# Formation energy and mean nearest-neighbour distance of crystals that contain nickel

Here are calculated formation energy and mean nearest-neighbour distance for 17 crystals that contain nickel. The calculations were done with PET-OMat-S in UPET. The mean atomic mass is not a calculated result. It follows from the formula.

| crystal | formation energy (eV/atom) | mean nearest-neighbour distance (Å) | mean atomic mass (u) |
|---|---|---|---|
| Al3Ni2Ag (P2/m) | -0.348 | 2.4938 | 51.03 |
| NiAuSn2 (P-3m1) | -0.233 | 2.6529 | 123.27 |
| TiNiSi (P-62m) | -0.791 | 2.4249 | 44.88 |
| FeNiTeSe (P-6m2) | -0.068 | 2.5495 | 80.28 |
| Fe4CoNi2 (R-3m) | 0.025 | 2.4167 | 57.10 |
| La2Ga4NiPd (Amm2) | -0.678 | 2.6615 | 90.23 |
| FeCo3Ni3Ge (P4mm) | -0.103 | 2.4799 | 60.17 |
| NiPt2Os (P4/mmm) | 0.168 | 2.7112 | 159.77 |
| Ni2PCl (P-4m2) | -0.283 | 2.2096 | 45.95 |
| Fe2CoNi3 (C2) | -0.031 | 2.4815 | 57.78 |
| CoNi2 (CdI2 type) | -0.003 | 2.4705 | 58.77 |
| Mn3CoNiPd (P4mm) | -0.091 | 2.5404 | 64.81 |
| TiGaNi (P-62m) | -0.550 | 2.5102 | 58.76 |
| CoNi2PtSi8 (P4mm) | -0.404 | 2.3489 | 49.67 |
| FeNi4Pt3 (I4/mmm) | -0.124 | 2.6179 | 109.48 |
| FeNiB2 (Pmn2_1) | -0.305 | 1.9662 | 34.04 |
| NiPt (P4/mmm) | -0.099 | 2.6377 | 126.89 |

Where the mean nearest-neighbour distance is larger, the mean atomic mass is usually higher too. One exception is Al3Ni2Ag: its mean nearest-neighbour distance is larger than that of CoNi2 (2.4938 Å against 2.4705 Å), yet its mean atomic mass is lower (51.03 u against 58.77 u). TiNiSi and CoNi2PtSi8 likewise do not fit. Of the two, TiNiSi has the larger mean nearest-neighbour distance, 2.4249 Å as opposed to 2.3489 Å, yet I get a mean atomic mass of 44.88 u for TiNiSi, which is lower than the 49.67 u of CoNi2PtSi8. Mean nearest-neighbour distance ranges from 1.9662 Å for FeNiB2 up to 2.7112 Å for NiPt2Os.